## Computed volume per atom, formation energy and density, crystals that contain copper

Here we list 12 crystals that contain copper together with their volume per atom, formation energy and density. The values are results of SevenNet-0 calculations that we run in SevenNet. The formula gives the mean atomic mass, so no calculation enters it.

| crystal | volume per atom (Å³) | formation energy (eV/atom) | density (g/cm³) | mean atomic mass (u) |
|---|---|---|---|---|
| Zr2Cu3Ag (P3m1) | 17.392 | 0.20 | 7.7 | 80.16 |
| Ni2Cu3Ir (P3m1) | 12.195 | 0.07 | 11.4 | 83.37 |
| Co2NiCu4Pt (P4mm) | 11.936 | 0.04 | 10.9 | 78.23 |
| Ga4NiCu4Au (P4mm) | 14.114 | -0.06 | 9.3 | 78.87 |
| CuSbSe2 (R3m) | 27.075 | -0.12 | 5.3 | 85.81 |
| Ni2CuSn (Heusler) | 13.267 | -0.15 | 9.4 | 74.91 |
| AlCu (P4/nmm) | 13.505 | -0.19 | 5.6 | 45.26 |
| CaCu2Sn2 (I4/mmm) | 21.714 | -0.28 | 6.2 | 80.92 |
| CdCu2SnS4 (I-42m) | 21.764 | -0.42 | 4.6 | 60.81 |
| MnCu2SnS4 (I-42m) | 20.630 | -0.43 | 4.3 | 53.62 |
| InCuIr4O8 (F-43m) | 12.408 | -0.57 | 10.3 | 76.80 |
| ZnCuO2 (Ima2) | 12.074 | -0.93 | 5.5 | 40.23 |

Most crystals that have a higher density show a smaller volume per atom. Compare Ga4NiCu4Au with ZnCuO2: Ga4NiCu4Au has the higher density, 9.3 g/cm³ against 5.5 g/cm³, while its volume per atom of 14.114 Å³ is larger than the 12.074 Å³ of ZnCuO2. Ga4NiCu4Au is denser than ZnCuO2 even though its volume per atom is larger. The reason is that its atoms are heavier on average: 78.87 u against 40.23 u. At the top of the range for density stands Ni2Cu3Ir with 11.4 g/cm³. At the bottom stands MnCu2SnS4 with 4.3 g/cm³. Averaging the density gives 10.2 g/cm³ over the 4 crystals that contain nickel and 6.2 g/cm³ over the others.